Below are 7 single layers with their band gap, electron affinity and ionisation energy. The values come from calculations with PBE+SOC, run in SIESTA. The structures come from an earlier relaxation with PBEsol.

```
crystal  band gap (eV)  electron affinity (eV)  ionisation energy (eV)
ZrSe2            0.270                   5.152                    5.42
ZrS2             1.021                   5.311                    6.33
HgGeCl6          2.555                   4.683                    7.24
CdAsO3           1.176                   6.135                    7.31
ZnGeCl6          2.693                   4.756                    7.45
CdGeCl6          2.717                   4.746                    7.46
CdPO3            1.672                   6.046                    7.72
```

The band gap ranges from 0.270 eV for ZrSe2 to 2.717 eV for CdGeCl6. The band gap and the ionisation energy tend to rise together. A larger band gap mostly goes with a higher ionisation energy. One exception is ZnGeCl6. It has a larger band gap than CdPO3 (2.693 eV against 1.672 eV), but a lower ionisation energy (7.45 eV against 7.72 eV).